Using CP2K, the volume per atom and density of the 16 crystals that contain platinum collected in this table were computed with rev-vdW-DF2. The mean atomic mass is not a calculated result but follows directly from the chemical formula.

```
crystal,structure,mean atomic mass (u),volume per atom (Å³),density (g/cm³)
NiPtO4,C2/m,53.0,11.00,7.995
Na2PtF6,P-3m1,39.4,12.82,5.109
Co3PtSi2Ge2,Pm,71.7,13.42,8.867
PdPtSi2,Pmc2_1,89.4,15.22,9.755
ScPt,CsCl type,120.0,17.68,11.270
Ti2PdPtGe2,P-4m2,90.4,17.73,8.469
ZrPtP2F2,Pm,64.4,18.56,5.759
CaPt2,cubic Laves,143.4,18.85,12.634
InPt2Bi,Pmn2_1,178.5,21.05,14.078
ZrPt2SnS8,P2,71.4,21.28,5.569
PtGe,R-3m,133.9,22.42,9.915
TaPtSe4,C2/m,115.3,22.89,8.367
PtBi,NiAs type,202.0,24.02,13.968
Y2Pt2BiSb,R3m,149.8,24.85,10.007
PtTe2,CdI2 type,150.1,26.28,9.484
PtBi2,Pa-3,204.3,27.05,12.546
```

- Of all entries, NiPtO4 has the smallest volume per atom at 11.00 Å³, whereas PtBi2 reaches 27.05 Å³, the largest volume per atom listed.
- In most cases, a higher mean atomic mass goes together with a larger volume per atom.
- This does not hold for ScPt compared with ZrPt2SnS8. With a higher mean atomic mass, 120.0 u versus 71.4 u, ScPt nonetheless has a smaller volume per atom, 17.68 Å³ versus 21.28 Å³.
- Averaged over the 4 entries that contain bismuth, the volume per atom is 24.24 Å³, whereas the remaining crystals average 18.18 Å³.